# Table of crystals that contain tellurium with band gap and effective electron mass

We calculate band gap and effective electron mass for 6 crystals that contain tellurium with LAK, running VASP 6.6.1, and list the results below. We take structures that were relaxed beforehand with r2SCAN+D3(BJ), not with the method of these calculations. The column of mean atomic mass comes from the chemical formula alone.

\begin{tabular}{lrrrr}
\hline
crystal & structure & band gap (eV) & mean atomic mass (u) & electron mass (mₑ) \\
\hline
BiSbTe2Se & R3m & 0.5 & 133 & 0.119 \\
Sb2Te2Se & P-1 & 0.3 & 116 & 0.130 \\
InSbTe2Se & R3m & 0.5 & 114 & 0.232 \\
ScSbTe2Se & R3m & 1.2 & 100 & 0.356 \\
Mo2TeSe2S & P2\_1/m & 1.0 & 85 & 0.674 \\
Al4TeSeS2 & P3m1 & 1.0 & 47 & 0.701 \\
\hline
\end{tabular}

For the effective electron mass, Al4TeSeS2 leads the table with 0.701 mₑ, and BiSbTe2Se comes last with 0.119 mₑ. We find no exception: ranked by mean atomic mass, the crystals stand in the reverse order of their ranking by effective electron mass.